**Calculated effective electron mass and lattice parameter a of crystals of space group P31m**

Please find below the effective electron mass and lattice parameter a of 12 crystals of space group P31m, which I calculated with r2SCAN+D3(BJ)-ATM in the unnamed plane-wave code.

| crystal | electron mass (mₑ) | a (Å) |
|---|---|---|
| Sc3Al3In5BN12 | 0.21 | 5.776 |
| MgZn3Cd2O6 | 0.20 | 5.801 |
| Al6As5P | 0.31 | 6.872 |
| Mg2Zn3CdO6 | 0.25 | 5.727 |
| In5BN6 | 0.07 | 5.848 |
| GeSn2Se3S3 | 0.39 | 6.353 |
| GaIn5N6 | 0.04 | 6.025 |
| ScIn5N6 | 0.15 | 6.118 |
| AlIn5N6 | 0.08 | 5.995 |
| Ge2SnSe3S3 | 0.36 | 6.213 |
| MgZn2Si3N6 | 0.28 | 5.267 |
| MgZn2Cd3O6 | 0.17 | 5.840 |

The effective electron mass ranges from 0.04 mₑ for GaIn5N6 to 0.39 mₑ for GeSn2Se3S3. Across these crystals, the effective electron mass and the lattice parameter a vary without any clear relation to each other. The 5 crystals that contain indium have a mean effective electron mass of 0.11 mₑ, the others one of 0.28 mₑ.